Crystals that contain aluminium: band gap and volume per atom

For 11 crystals that contain aluminium, band gap and volume per atom were calculated with AM05, using SIESTA 5.4.2. The results are collected below. Mean atomic mass follows from the formula alone and is not a result of the calculations.

```
crystal         structure  mean atomic mass (u)  band gap (eV)  volume per atom (Å³)
Al2O3                R-3c                 20.39            5.9                   8.6
AlN           zinc blende                 20.49            3.2                  10.5
AlMoN2               P3m1                 37.74            0.0                  11.1
YAlN2              P4/mmm                 35.98            0.4                  12.0
AlRu            CsCl type                 64.03            0.0                  13.2
AlMo3               Fm-3m                 78.71            0.0                  15.1
Al2Cu        antifluorite                 39.17            0.0                  15.7
AlCuS2              I-42d                 38.66            2.0                  18.4
AlGa5P6              P3m1                 46.79            1.4                  20.5
AlGa7Sb4As4            Pm                 81.36            0.0                  26.2
Al2SbAs               R3m                 62.66            0.7                  26.4
```

Most crystals with a higher mean atomic mass have a smaller band gap, with some exceptions. Al2SbAs and AlMoN2 go against this. Al2SbAs has the higher mean atomic mass (62.66 u against 37.74 u), yet its band gap, 0.7 eV, is larger than that of AlMoN2, 0.0 eV. For Al2O3 the mean atomic mass is 20.39 u, for AlN it is 20.49 u, almost the same. The band gap, by contrast, is 5.9 eV for Al2O3 and 3.2 eV for AlN.